For 15 films that contain aluminium, the work function and density of states near the Fermi level listed here come from calculations with PBE, carried out in CP2K. The structures themselves were not optimized in this step but had already been relaxed with PBEsol.

\begin{tabular}{lrrrr}
\hline
crystal & crystal structure & film & work function (eV) & DOS within 0.2 eV of the Fermi level (states/eV per atom) \\
\hline
NbAl2Ru3(010) & Cmmm & 19.1 Å & 4.7 & 0.44 \\
TiAlRu2(110) & P4/mmm & 10.7 Å & 4.7 & 0.66 \\
AlNi(110) & CsCl type & 6.1 Å & 4.6 & 0.50 \\
NbAl3(100) & I4/mmm & 5.8 Å & 4.6 & 0.67 \\
Ti2AlMo(110) & Heusler & 6.7 Å & 4.5 & 1.10 \\
AlB2(10-11) & – & 12 Å, Al at the surface & 4.5 & 0.11 \\
TiAl2(001) & I4\_1/amd & 12.1 Å & 4.4 & 0.47 \\
Al2Cu3(001) & – & 10 Å, Al at the surface & 4.4 & 0.31 \\
Hf2Al3Cu(010) & Cm & 8.6 Å & 4.4 & 0.52 \\
TiTaAl4(010) & Amm2 & 7.8 Å & 4.3 & 0.50 \\
AlCu(10-10) & – & 7 Å, Cu at the surface & 4.3 & 0.28 \\
TiAl2Ag(110) & P4/mmm & 8.1 Å & 4.2 & 0.67 \\
LaTiAl4(11-20) & P6/mmm & 8.9 Å & 4.0 & 0.63 \\
Ti2Al2CN(010) & Imm2 & 6.2 Å & 3.8 & 0.62 \\
TiNbAlC(10-10) & P-3m1 & 13.3 Å & 3.7 & 0.55 \\
\hline
\end{tabular}

Taken as a group, the 8 crystals that contain titanium reach an average work function of 4.2 eV, whereas the rest average 4.5 eV. The density of states near the Fermi level and the work function show no clear connection in this table.